# Table of calculated band gap, elastic constant C44 and effective electron mass: crystals of space group P-6m2 that contain chlorine

Listed below are the band gap, elastic constant C44 and effective electron mass of 7 crystals of space group P-6m2 that contain chlorine, as calculated with PBE in VASP.

| crystal | band gap (eV) | C44 (GPa) | electron mass (mₑ) |
|---|---|---|---|
| Cs3BrCl2 | 4.36 | 5.79 | 0.42 |
| Cs3Br2Cl | 4.33 | 5.91 | 0.41 |
| Rb3BrCl2 | 4.23 | 6.79 | 0.42 |
| Tl3BrCl2 | 2.21 | 7.43 | 0.30 |
| Tl3Br2Cl | 2.13 | 8.11 | 0.29 |
| In3BrCl2 | 1.29 | 6.65 | 0.24 |
| CsBa2AsCl2 | 1.05 | 7.49 | 0.33 |

The 3 crystals that contain caesium have a mean effective electron mass of 0.39 mₑ, compared with 0.31 mₑ for the remaining crystals. In most cases, the band gap is larger where the effective electron mass is larger. The tendency does not hold for CsBa2AsCl2 and Tl3Br2Cl. With an effective electron mass of 0.33 mₑ, CsBa2AsCl2 exceeds Tl3Br2Cl (0.29 mₑ), but its band gap, 1.05 eV, is smaller than that of Tl3Br2Cl, 2.13 eV.